A table of point defects in crystals that contain silver: change in volume per atom, distance to the site's neighbours and density of states near the Fermi level

Here are 10 point defects in crystals that contain silver, each with its change in volume per atom, distance to the site's neighbours and density of states near the Fermi level as calculated using HSE06 in the unnamed code.

```
crystal        crystal structure                      defect  change in volume (%)  mean distance to neighbours (Å)  DOS within 0.4 eV of the Fermi level (states/eV per atom)
Ag2HgSnTe2Se2               Fmm2  Ga-doped, cell of 32 atoms                 -1.82                             2.54                                                        0.2
ZrAg5                     P4/mmm  Cu-doped, cell of 24 atoms                 -1.08                             2.94                                                        0.4
AgPtBi2                    P-3m1  Sb-doped, cell of 36 atoms                 -0.46                             2.85                                                        0.3
BaMgAgGe2                  I-4m2  As-doped, cell of 25 atoms                  0.05                             2.78                                                        0.2
AgBF5                       P4/n                        5% O                 -1.41                             1.92                                                        0.3
Ag                           fcc  Lu-doped, cell of 27 atoms                  1.84                             2.97                                                        0.3
TiAg                      P4/nmm  Hf-doped, cell of 32 atoms                  1.11                             2.92                                                        0.3
In2Ag                     I4/mcm                    12.5% Cd                  1.17                             3.02                                                        0.3
Ag3Pt                 Cu3Au type  Pd-doped, cell of 32 atoms                  0.05                             2.88                                                        0.2
AgPt3                 Cu3Au type                    16.7% Ga                 -0.41                             2.80                                                        0.4
```

Of all the crystals here, Lu-doped Ag has the largest change in volume per atom, at 1.84 %, and Ga-doped Ag2HgSnTe2Se2 the smallest change in volume per atom, at -1.82 %. The distance to the site's neighbours and the change in volume per atom move together for most of these crystals, a larger distance to the site's neighbours generally coming with a larger change in volume per atom. One pair that breaks the pattern is Cu-doped ZrAg5 and As-doped BaMgAgGe2. Although Cu-doped ZrAg5 has a larger distance to the site's neighbours (2.94 Å, compared with 2.78 Å for As-doped BaMgAgGe2), its change in volume per atom is smaller (-1.08 %, compared with 0.05 %). A similar distance to the site's neighbours need not mean a similar change in volume per atom. Cu-doped ZrAg5 and Lu-doped Ag are all but level on distance to the site's neighbours, at 2.94 Å and 2.97 Å, but their change in volume per atom comes to -1.08 % and 1.84 % respectively.